## Calculated density of states near the Fermi level and work function of films with (100) faces

The table covers 16 films with (100) faces. Their density of states near the Fermi level and work function were obtained from calculations with vdW-DF-C09 in SIESTA. The crystal structures had been relaxed beforehand with PBE.

| crystal | crystal structure | film | DOS within 0.2 eV of the Fermi level (states/eV per atom) | work function (eV) |
|---|---|---|---|---|
| Co6Pd(100) | C2/m | 4.2 Å | 1.095 | 4.4 |
| LaCoSi(100) | P4/nmm | 6.1 Å | 0.930 | 2.6 |
| Co2Cu4Ag(100) | C2/m | 10.5 Å | 0.783 | 4.6 |
| LiFeAs(100) | P4/nmm | 5.7 Å | 0.769 | 3.9 |
| MgMnGe(100) | P4/nmm | 3.9 Å | 0.763 | 3.9 |
| NbPd2MoSi2(100) | Pmn2_1 | 7.4 Å | 0.728 | 4.4 |
| SrCoAgAs2(100) | P4/nmm | 8.7 Å | 0.692 | 3.6 |
| RuWN(100) | P4/nmm | 7.1 Å | 0.651 | 4.5 |
| Ti2Si3Ge(100) | C2 | 6.4 Å | 0.643 | 4.2 |
| TaNbN2(100) | Imm2 | 8.9 Å | 0.537 | 4.0 |
| TiSi(100) | Pnma | 13.1 Å | 0.529 | 2.8 |
| Al4CuRu(100) | I422 | 12.0 Å | 0.506 | 4.1 |
| NiIrSi2(100) | Pmn2_1 | 7.0 Å | 0.504 | 4.8 |
| NiSi(100) | Pnma | 13.0 Å | 0.443 | 4.8 |
| ZrHfSi4(100) | Pmma | 7.3 Å | 0.414 | 4.2 |
| Ta4NbC5(100) | C2/m | 18.3 Å | 0.296 | 4.1 |

There is no clear relation between work function and density of states near the Fermi level in this table.